The band gap and electron affinity of 10 films that contain nitrogen were calculated with MS2 in VASP and are gathered in the table that follows. The crystal structures used here had been relaxed beforehand with PBEsol.

| crystal | crystal structure | film | band gap (eV) | electron affinity (eV) |
|---|---|---|---|---|
| K4C4S3N4O(010) | – | 13 Å, O at the surface | 4.776 | 1.018 |
| AlBN2(11-20) | P3m1 | 7.1 Å | 2.674 | 2.342 |
| AlGaPN(11-20) | P3m1 | 3.5 Å | 2.579 | 3.128 |
| Al2GaP2N(11-20) | P3m1 | 7.3 Å | 1.753 | 4.102 |
| Sc3AlInN5(110) | I4mm | 8.9 Å | 1.031 | 2.849 |
| Ge3N4(0001) | – | 8 Å, N at the surface | 0.988 | 5.133 |
| MgGeN2(11-20) | P3m1 | 9.6 Å | 0.979 | 3.935 |
| BN(110) | zinc blende | 3.8 Å | 0.897 | 5.491 |
| BC2N(110) | P222_1 | 10.2 Å | 0.649 | 4.953 |
| ScAlN2(10-10) | R-3m | 5.3 Å | 0.464 | 4.013 |

Sorting the table by band gap shows the electron affinity changing in the opposite direction in most cases, if not in all. Not every pair follows it, however. For Ge3N4(0001) the band gap is 0.988 eV and for ScAlN2(10-10) it is 0.464 eV, so Ge3N4(0001) has the larger band gap, but its electron affinity of 5.133 eV is larger than the 4.013 eV found for ScAlN2(10-10). No crystal here exceeds BN(110) in electron affinity, and none falls below K4C4S3N4O(010), whose value of 1.018 eV compares with 5.491 eV for BN(110).